Crystals of two elements: calculated band gaps

The values in the table below are the band gaps of 20 crystals of two elements, calculated with HSE06 using VASP. The mean atomic mass follows from the formula of each crystal and is not one of the calculated results.

```
crystal    structure  band gap (eV)  mean atomic mass (u)
SrCl2       fluorite           6.58                  52.8
MgO        rock salt           6.52                  20.2
KBr              R3m           5.47                  59.5
MgH2          rutile           5.04                   8.8
MgO         P6_3/mmc           5.02                  20.2
NaI      zinc blende           4.80                  74.9
CaS      zinc blende           4.64                  36.1
NaI              R3m           4.58                  74.9
NaH        NiAs type           4.49                  12.0
KI         CsCl type           4.30                  83.0
CaSe     zinc blende           4.09                  59.5
CaS        rock salt           3.40                  36.1
GaN         P6_3/mmc           2.69                  41.9
MgTe        P6_3/mmc           1.29                  76.0
SnO         P6_3/mmc           0.79                  67.4
PbS        NiAs type           0.32                 119.6
GeSe2       fluorite           0.00                  76.9
CdTe       NiAs type           0.00                 120.0
GaAs          P4/mmm           0.00                  72.3
GdO      zinc blende           0.00                  86.6
```

The mean atomic mass tends to move opposite to the band gap, in the sense that crystals whose band gap is larger mostly have a lower mean atomic mass. Not every pair fits, though. NaI (zinc blende) has a band gap of 4.80 eV and GaN one of 2.69 eV, so NaI (zinc blende) is the one with the larger band gap, and still its mean atomic mass of 74.9 u is higher than the 41.9 u of GaN.